Crystals that contain oxygen: effective electron mass, effective hole mass and density

For 7 crystals that contain oxygen, the table gives the effective electron mass, effective hole mass and density that vdW-DF3-opt1 calculations in Quantum ESPRESSO 7.5 yield.

\begin{tabular}{lrrr}
\hline
crystal & electron mass (mₑ) & hole mass (mₑ) & density (g/cm³) \\
\hline
Ba3HfSn2O9 (P-3m1) & 0.29 & 1.10 & 7.544 \\
Ba3ZrSn2O9 (P-3m1) & 0.32 & 1.12 & 6.816 \\
AlGaIn2O6 (P-6m2) & 0.23 & 1.81 & 6.205 \\
WO3 (P4/ncc) & 0.28 & 1.81 & 7.176 \\
Nb2O5 (C2/m) & 0.60 & 1.91 & 4.511 \\
HfO2 (Pbca) & 0.92 & 1.70 & 8.963 \\
SrPtTeO6 (P312) & 0.73 & 2.43 & 6.583 \\
\hline
\end{tabular}

- The density ranges from 4.511 g/cm³ for Nb2O5 to 8.963 g/cm³ for HfO2.
- As a rule, the density is lower where the effective hole mass is larger.
- Compare WO3 with Ba3ZrSn2O9: the effective hole mass is 1.81 mₑ for WO3 and 1.12 mₑ for Ba3ZrSn2O9, while the density is 7.176 g/cm³ and 6.816 g/cm³. So the crystal with the larger effective hole mass here has the higher density.